Mean nearest-neighbour distance and density for a set of crystals that contain selenium

Each row of the table below is one of 13 crystals that contain selenium. The columns give the mean nearest-neighbour distance and density, which we calculated with r2SCAN+rVV10 in the unnamed plane-wave code.

| crystal | mean nearest-neighbour distance (Å) | density (g/cm³) |
|---|---|---|
| Pb5Te3Se2 (R-3m) | 3.16 | 8.19 |
| Bi3SbTe3Se3 (Pm) | 2.90 | 7.23 |
| BiSbSe3 (R3m) | 2.86 | 6.71 |
| Ge2SnPbSe4 (Pm) | 2.63 | 6.28 |
| SnSe (rock salt) | 2.99 | 6.12 |
| SnSe2 (CdI2 type) | 2.71 | 5.82 |
| VSnSe4 (C2/m) | 2.57 | 5.75 |
| Ga2Fe2Se5 (P-3m1) | 2.45 | 5.43 |
| Ga2Cu2Se3S (C2) | 2.33 | 5.37 |
| LaVSe4 (P-6m2) | 2.75 | 5.37 |
| NbSnSe2S2 (P-3m1) | 2.59 | 5.33 |
| Ga3In3TeSe5 (Cm) | 2.52 | 5.33 |
| GeSe2 (P6_222) | 2.38 | 3.74 |

Looking down the density column, we found the largest value for Pb5Te3Se2 (8.19 g/cm³) and the smallest for GeSe2 (3.74 g/cm³). The mean nearest-neighbour distance and the density tended to move together. Crystals whose mean nearest-neighbour distance was larger mostly had a density that was higher. Not all crystals followed this. Compared with Ga2Fe2Se5, NbSnSe2S2 had a larger mean nearest-neighbour distance, 2.59 Å against 2.45 Å, and still a lower density, 5.33 g/cm³ against 5.43 g/cm³. We split the table into two groups. The 3 crystals that contain tellurium had a mean density of 6.92 g/cm³, and the rest had a mean of 5.59 g/cm³.